Table of mean nearest-neighbour distance and electron affinity for films with (110) faces that contain nitrogen

The table lists the mean nearest-neighbour distance and electron affinity of 15 films with (110) faces that contain nitrogen, calculated with PBEsol in VASP.

| crystal | crystal structure | film | mean nearest-neighbour distance (Å) | electron affinity (eV) |
|---|---|---|---|---|
| Ga2AsN(110) | – | 8 Å, N at the surface | 2.095 | 4.95 |
| In2PN(110) | – | 8 Å, N at the surface | 2.258 | 4.66 |
| InN(110) | zinc blende | 5.3 Å | 2.088 | 4.62 |
| BN(110) | zinc blende | 11.5 Å | 1.528 | 4.32 |
| GaN(110) | zinc blende | 9.5 Å | 1.903 | 4.24 |
| Mg2BeSi3N6(110) | – | 10 Å, Be at the surface | 1.764 | 3.57 |
| Mg3BN3(110) | P4/mmm | 8.7 Å | 1.749 | 3.33 |
| Sc3Ga2N5(110) | I4/mmm | 8.8 Å | 2.124 | 3.24 |
| YSc2N3(110) | I4/mmm | 6.9 Å | 2.209 | 3.17 |
| ScIn2N3(110) | – | 11 Å, Sc at the surface | 2.086 | 2.89 |
| Sc4AlN5(110) | I4/mmm | 4.4 Å | 2.066 | 2.79 |
| NbN(110) | I4_1md | 7.1 Å | 2.124 | 2.74 |
| Ti2N2O(110) | Cmc2_1 | 10.3 Å | 1.822 | 2.59 |
| BaLi4N2(110) | I4_1/amd | 6.8 Å | 2.032 | 1.86 |
| Li4PC2N3(110) | Amm2 | 4.0 Å | 1.574 | 1.58 |

At the top of the range of mean nearest-neighbour distance is In2PN(110) with 2.258 Å. At the bottom is BN(110) with 1.528 Å. For these crystals, the electron affinity does not follow the mean nearest-neighbour distance in any clear way.